Point defects in crystals that contain silicon, calculated outward shift of the neighbours and maximum gap near the Fermi level

The table lists the outward shift of the neighbours and maximum gap near the Fermi level of 9 point defects in crystals that contain silicon, calculated with PBEsol in GPAW.

| crystal | crystal structure | defect | mean outward shift of neighbours (Å) | max. gap near the Fermi level (eV) |
|---|---|---|---|---|
| SiO2 | P3_221 | O vacancy, cell of 26 atoms | −0.3 | 5.6 |
| ZnSiO3 | Imm2 | O vacancy (site 3 of 4), cell of 29 atoms | −0.1 | 2.1 |
| Si4SnC5 | I-4 | C-on-Si antisite, cell of 30 atoms | −0.2 | 1.5 |
| Si3Ge3N8 | P31c | N vacancy (next to 1 Ge and 2 Si), cell of 27 atoms | −0.1 | 1.4 |
| TiSiC2 | P3m1 | Ti-on-Si antisite, cell of 36 atoms | 0.1 | 1.0 |
| TiSi3C4 | Pmm2 | Ti vacancy, cell of 31 atoms | −0.2 | 0.5 |
| Si3Ge | R3m | Si-on-Ge antisite (site 1 of 2), cell of 32 atoms | 0.0 | 0.4 |
| SiC | P6_3mc | Si-on-C antisite (site 1 of 2), cell of 32 atoms | 0.2 | 0.4 |
| SiGe | Pm | Ge-on-Si antisite (site 4 of 4), cell of 32 atoms | 0.0 | 0.2 |

Of all entries, the Si-on-C antisite in SiC has the largest outward shift of the neighbours and the O vacancy in SiO2 the smallest: 0.2 Å and −0.3 Å. In most cases, the crystal with the larger maximum gap near the Fermi level has the smaller outward shift of the neighbours. This does not hold for the O vacancy in ZnSiO3 and the Ti vacancy in TiSi3C4. The maximum gap near the Fermi level of the O vacancy in ZnSiO3, 2.1 eV, exceeds the 0.5 eV of the Ti vacancy in TiSi3C4, but the outward shift of the neighbours of the O vacancy in ZnSiO3 is larger: −0.1 Å against −0.2 Å.